### Films with (110) faces that contain platinum and their calculated surface energy and mean nearest-neighbour distance

Calculations with UPET at the PET-OMat-S level yielded the surface energy and mean nearest-neighbour distance reported below for 19 films with (110) faces that contain platinum.

\begin{tabular}{lrrrr}
\hline
crystal & crystal structure & film & surface energy (J/m²) & mean nearest-neighbour distance (Å) \\
\hline
Fe2NiPt(110) & Pmmm & 4.2 Å & 1.85 & 2.470 \\
Al4CoPtRu2(110) & P4/mmm & 4.2 Å & 1.94 & 2.518 \\
NiPtSiGe(110) & P4mm & 7.0 Å & 0.69 & 2.435 \\
VPtSi(110) & half-Heusler & 8.1 Å & 1.69 & 2.468 \\
Al5Co4Pt(110) & P4/mmm & 7.9 Å & 1.94 & 2.466 \\
MgNbPt2(110) & P4/mmm & 10.1 Å & 1.81 & 2.765 \\
PdPt(110) & P4/mmm & 13.6 Å & 1.75 & 2.756 \\
Fe5Ni4Pt(110) & P4/mmm & 7.2 Å & 2.31 & 2.480 \\
Al3CoNiPt(110) & P4mm & 6.1 Å & 1.60 & 2.494 \\
AlCo2Pt(110) & Pmmm & 4.3 Å & 1.42 & 2.478 \\
GaInPt(110) & half-Heusler & 11.1 Å & 0.69 & 2.657 \\
Al5Ni4Pt(110) & P4/mmm & 4.1 Å & 1.49 & 2.480 \\
Al4CuPt(110) & Cmme & 8.9 Å & 1.08 & 2.518 \\
CuAuPtRu(110) & Pmm2 & 9.0 Å & 1.36 & 2.585 \\
Pt3Ir(110) & P4/mmm & 4.0 Å & 2.01 & 2.644 \\
YCdPt(110) & I4mm & 12.9 Å & 0.80 & 2.887 \\
Al5Ni2PtRu2(110) & P4/mmm & 8.5 Å & 1.62 & 2.512 \\
FeNiPt2(110) & Pmmm & 6.5 Å & 1.73 & 2.601 \\
NiPtSi2(110) & P4mm & 6.9 Å & 0.73 & 2.369 \\
\hline
\end{tabular}

- The surface energy does not follow the mean nearest-neighbour distance in any evident way across this set.
- The largest mean nearest-neighbour distance in the table is found for YCdPt(110), at 2.887 Å, and the smallest for NiPtSi2(110), at 2.369 Å.
- With mean nearest-neighbour distances of 2.480 Å and 2.478 Å, Fe5Ni4Pt(110) and AlCo2Pt(110) are nearly alike in this respect, whereas their surface energies, 2.31 J/m² and 1.42 J/m², are clearly not.